Computed formation energy, density, mean nearest-neighbour distance and elastic constant C11 of selected crystals of three elements

This table contains calculated values of formation energy, density, mean nearest-neighbour distance and elastic constant C11 for 8 crystals of three elements. All calculations were done in UPET 0.3.1 using PET-OMAD-S.

```json
[
  {"crystal": "GaCuAg (I4mm)", "formation energy (eV/atom)": -0.025, "density (g/cm³)": 9.3, "mean nearest-neighbour distance (Å)": 2.5916, "C11 (GPa)": 105.4},
  {"crystal": "CdPbTe2 (P3m1)", "formation energy (eV/atom)": -0.222, "density (g/cm³)": 6.0, "mean nearest-neighbour distance (Å)": 2.8846, "C11 (GPa)": 38.0},
  {"crystal": "Li2CdAg (F-43m)", "formation energy (eV/atom)": -0.235, "density (g/cm³)": 5.7, "mean nearest-neighbour distance (Å)": 2.8019, "C11 (GPa)": 77.3},
  {"crystal": "GaBi3Br3 (Pm-3m)", "formation energy (eV/atom)": -0.244, "density (g/cm³)": 7.1, "mean nearest-neighbour distance (Å)": 3.0116, "C11 (GPa)": 77.0},
  {"crystal": "PdIrGe (P4/nmm)", "formation energy (eV/atom)": -0.293, "density (g/cm³)": 13.4, "mean nearest-neighbour distance (Å)": 2.4126, "C11 (GPa)": 234.8},
  {"crystal": "Sn4PbSe5 (I4/mmm)", "formation energy (eV/atom)": -0.459, "density (g/cm³)": 6.7, "mean nearest-neighbour distance (Å)": 2.9628, "C11 (GPa)": 79.8},
  {"crystal": "Sc3GaC (Pm-3m)", "formation energy (eV/atom)": -0.715, "density (g/cm³)": 4.1, "mean nearest-neighbour distance (Å)": 2.3995, "C11 (GPa)": 222.9},
  {"crystal": "ScNbB4 (P6/mmm)", "formation energy (eV/atom)": -0.918, "density (g/cm³)": 5.4, "mean nearest-neighbour distance (Å)": 2.0070, "C11 (GPa)": 531.2}
]
```

For most crystals in the table, a larger mean nearest-neighbour distance corresponds to a lower elastic constant C11. The trend is broken by GaBi3Br3 and CdPbTe2. With 3.0116 Å, GaBi3Br3 has a larger mean nearest-neighbour distance than CdPbTe2 with 2.8846 Å, but the elastic constant C11 of GaBi3Br3 (77.0 GPa) is higher than that of CdPbTe2 (38.0 GPa). Of all crystals in the table, ScNbB4 has the highest elastic constant C11, at 531.2 GPa. CdPbTe2 has the lowest, at 38.0 GPa.